Computed mean nearest-neighbour distance, ionisation energy, surface energy and band gap across films with (110) faces that contain oxygen

Calculations with PBEsol in the unnamed plane-wave code give the mean nearest-neighbour distance, ionisation energy, surface energy and band gap shown here. The set holds 11 films with (110) faces that contain oxygen.

| crystal | crystal structure | film | mean nearest-neighbour distance (Å) | ionisation energy (eV) | surface energy (J/m²) | band gap (eV) |
|---|---|---|---|---|---|---|
| MgSiO3(110) | Cmcm | 5.2 Å | 1.76 | 6.8 | 1.1 | 3.6 |
| ZrTiO4(110) | C2/m | 7.4 Å | 1.87 | 7.1 | 0.7 | 3.3 |
| ThSiO4(110) | I4_1/amd | 10.1 Å | 1.76 | 7.1 | 1.2 | 4.2 |
| MgZnO2(110) | P4/mmm | 12.7 Å | 2.11 | 4.6 | 0.9 | 1.3 |
| ZnMoO4(110) | P2/c | 10.8 Å | 1.82 | 8.1 | 0.6 | 2.3 |
| Ca2Ge3O8(110) | C2/m | 15.4 Å | 1.90 | 6.7 | 1.0 | 3.0 |
| Ba3ZnN2O(110) | P4/mmm | 11.5 Å | 2.24 | 2.4 | 0.4 | 0.4 |
| Bi2SeO6(110) | Ccce | 10.7 Å | 1.90 | 6.6 | 0.3 | 2.6 |
| NiMoO4(110) | Cmcm | 4.7 Å | 1.84 | 6.4 | 0.5 | 0.2 |
| Cu4SeO(110) | P-43m | 13.2 Å | 1.97 | 5.1 | 0.1 | 0.4 |
| SiGeO4(110) | I4_1md | 8.6 Å | 1.77 | 8.4 | 1.1 | 3.0 |

At the top of the range is SiGeO4(110), with the highest ionisation energy: 8.4 eV. At the bottom is Ba3ZnN2O(110), with 2.4 eV. As a rule, a higher ionisation energy goes with a smaller mean nearest-neighbour distance. Some crystals may not follow it.

One exception is ZnMoO4(110) compared with MgSiO3(110). The ionisation energy of ZnMoO4(110) is higher (8.1 eV against 6.8 eV). Its mean nearest-neighbour distance, 1.82 Å, is still larger than the 1.76 Å of MgSiO3(110). Of the crystals listed, 3 contain zinc. On average their ionisation energy is 5.0 eV, against 6.8 eV for the rest.